This brief covers 10 crystals with the rock-salt structure. The bulk modulus and mean nearest-neighbour distance in the table come from my WC calculations in SIESTA 5.4.2.

<table>
<tr><th>crystal</th><th>bulk modulus (GPa)</th><th>mean nearest-neighbour distance (Å)</th></tr>
<tr><td>KH</td><td>14.7</td><td>2.81</td></tr>
<tr><td>PbTe</td><td>46.6</td><td>3.23</td></tr>
<tr><td>ZnTe</td><td>75.8</td><td>2.82</td></tr>
<tr><td>CdSe</td><td>79.0</td><td>2.81</td></tr>
<tr><td>SnO</td><td>111.7</td><td>2.53</td></tr>
<tr><td>ZnO</td><td>158.4</td><td>2.13</td></tr>
<tr><td>LuN</td><td>169.6</td><td>2.36</td></tr>
<tr><td>NiO</td><td>190.4</td><td>2.07</td></tr>
<tr><td>GaN</td><td>239.8</td><td>2.13</td></tr>
<tr><td>SiC</td><td>244.4</td><td>2.03</td></tr>
</table>

I see a tendency for a higher bulk modulus to go with a smaller mean nearest-neighbour distance. It is not without exceptions. Compare ZnTe with KH: ZnTe has the higher bulk modulus (75.8 GPa versus 14.7 GPa), but a mean nearest-neighbour distance (2.82 Å) that is larger than that of KH (2.81 Å).